### Crystals with the rutile structure that contain fluorine: mean nearest-neighbour distance, lattice parameter c and maximum zone-centre phonon frequency without LO shift

Each row of the table is one of 6 crystals with the rutile structure that contain fluorine. The columns give the mean nearest-neighbour distance, lattice parameter c and maximum zone-centre phonon frequency without LO shift from SevenNet-0 calculations. SevenNet was used for all of them.

```
crystal  mean nearest-neighbour distance (Å)  c (Å)  max. phonon at Γ, no LO shift (cm⁻¹)
MgF2                                    2.01  3.086                                466.90
NiF2                                    2.03  3.089                                457.53
FeF2                                    2.06  3.325                                364.60
ZnF2                                    2.07  3.187                                475.70
PdF2                                    2.14  3.483                                310.50
MnF2                                    2.15  3.352                                404.18
```

The mean nearest-neighbour distance and the lattice parameter c tend to go together. A larger mean nearest-neighbour distance mostly comes with a larger lattice parameter c. ZnF2 and FeF2 do not fit the tendency. ZnF2 has a larger mean nearest-neighbour distance (2.07 Å, against 2.06 Å for FeF2). Its lattice parameter c is smaller all the same (3.187 Å, against 3.325 Å). The range of the mean nearest-neighbour distance runs from 2.01 Å for MgF2 to 2.15 Å for MnF2.